Calculated change in volume per atom, maximum gap near the Fermi level and distance to the site's neighbours of point defects in crystals that contain sulfur

This table contains 9 point defects in crystals that contain sulfur. Their change in volume per atom, maximum gap near the Fermi level and distance to the site's neighbours were computed with PBE in VASP.

| crystal | crystal structure | defect | change in volume (%) | max. gap near the Fermi level (eV) | mean distance to neighbours (Å) |
|---|---|---|---|---|---|
| HfTiSn2S8 | C2/m | Sb-doped, cell of 24 atoms | 8.19 | 0.4 | 2.53 |
| Cd2SeSO8 | Pm | Bi-doped, cell of 24 atoms | 4.96 | 2.4 | 2.41 |
| Be3HgS4 | Cm | 8.33% Ga | 3.06 | 1.3 | 2.45 |
| Zn3HgS4 | P3m1 | 6.25% Br, +0.75% biaxial strain in the (0001) plane | 2.62 | 0.5 | 2.86 |
| LiNbS2 | P6_3/mmc | 6.25% Br | 1.30 | 0.5 | 2.68 |
| Mg3Zn4CdS8 | Pm | 12.5% Al | 0.95 | 2.1 | 2.32 |
| CaCdSeS | Pmm2 | 12.5% Ga | −0.53 | 1.5 | 2.51 |
| ZnHgS2 | Cm | 16.7% Al | −1.14 | 0.7 | 2.30 |
| TlBiS2 | R-3m | 7.14% P, +1.5% biaxial strain in the (0001) plane | −1.43 | 0.3 | 2.98 |

As a rule, crystals whose distance to the site's neighbours is larger have a smaller maximum gap near the Fermi level. The tendency is not followed by Bi-doped Cd2SeSO8 and ZnHgS2 with 16.7% Al. Although the distance to the site's neighbours of Bi-doped Cd2SeSO8 is larger (2.41 Å against 2.30 Å), its maximum gap near the Fermi level is larger than that of ZnHgS2 with 16.7% Al (2.4 eV against 0.7 eV).